The following table gives the calculated surface energy and work function of 11 films with (11-20) faces. The calculations were carried out with PBE in GPAW.

\begin{tabular}{lrrrr}
\hline
crystal & crystal structure & film & surface energy (J/m²) & work function (eV) \\
\hline
InBi(11-20) & NiAs type & 4.3 Å & 0.21 & 4.52 \\
Sn2TeSe(11-20) & R-3m & 6.6 Å & 0.41 & 4.34 \\
Sb(11-20) & R-3m & 17.5 Å & 0.45 & 4.33 \\
CaMg(11-20) & R-3m & 7.4 Å & 0.49 & 2.66 \\
NaSn2As2(11-20) & R-3m & 8.1 Å & 0.55 & 4.44 \\
CoNiSi2As2(11-20) & R3m & 4.1 Å & 0.74 & 4.75 \\
Mn2BiSb(11-20) & P-6m2 & 6.3 Å & 0.86 & 4.24 \\
LuAuGe(11-20) & P6\_3mc & 8.9 Å & 1.21 & 3.97 \\
GeC(11-20) & R-3m & 8.1 Å & 1.34 & 4.53 \\
Al4CuIr(11-20) & R-3m & 8.3 Å & 1.36 & 4.48 \\
FeNi(11-20) & R-3m & 6.3 Å & 2.21 & 4.24 \\
\hline
\end{tabular}

The values of the surface energy are scattered without apparent order when they are set against the work function. Although InBi(11-20) and GeC(11-20) hardly differ in the work function, at 4.52 eV and 4.53 eV, a clear difference is seen in the surface energy, at 0.21 J/m² and 1.34 J/m². Of all entries, the work function of CoNiSi2As2(11-20) is the largest, with 4.75 eV. The work function of CaMg(11-20) is the smallest, with 2.66 eV.